### Data: formation energy, elastic constant C12 and volume per atom of crystals that contain aluminium

13 crystals that contain aluminium, formation energy, elastic constant C12 and volume per atom. All values calculated with PET-OMat-S in UPET.

```
crystal     structure  formation energy (eV/atom)  C12 (GPa)  volume per atom (Å³)
Al7Ni           P-6m2                      -0.083         76                 15.47
AlGaIn2Sb4       P3m1                      -0.106         29                 33.31
Mn2ZnAl        P4/mmm                      -0.136         40                 13.35
Mn2AlAs3        P-6m2                      -0.142         40                 17.02
TiNbAl2          R-3m                      -0.155        101                 17.19
Al2InSb2As       P3m1                      -0.194         31                 29.96
TiAl2Ag         P-6m2                      -0.213         70                 16.64
TiAl5AgMo      P4/mmm                      -0.236        101                 15.77
Al3CdNi12      P4/mmm                      -0.283        146                 11.66
Al2InAs2P       I-4m2                      -0.416         27                 24.37
ScAlAs2          P3m1                      -0.622         40                 26.19
Ti4AlSiC2       P-6m2                      -0.777         80                 13.48
ScAlN2           P3m1                      -1.488        108                 12.59
```

Volume per atom and elastic constant C12 tend to move in opposite directions: where volume per atom is larger, elastic constant C12 is mostly lower. Against the tendency: volume per atom 17.19 Å³ for TiNbAl2 and 13.35 Å³ for Mn2ZnAl, elastic constant C12 101 GPa and 40 GPa. The elastic constant C12 of TiNbAl2 is thus higher despite its larger volume per atom. Similar volume per atom, different elastic constant C12: Mn2AlAs3 (17.02 Å³, 40 GPa) and TiNbAl2 (17.19 Å³, 101 GPa). The 3 crystals that contain indium have a mean elastic constant C12 of 29 GPa, the others one of 80 GPa.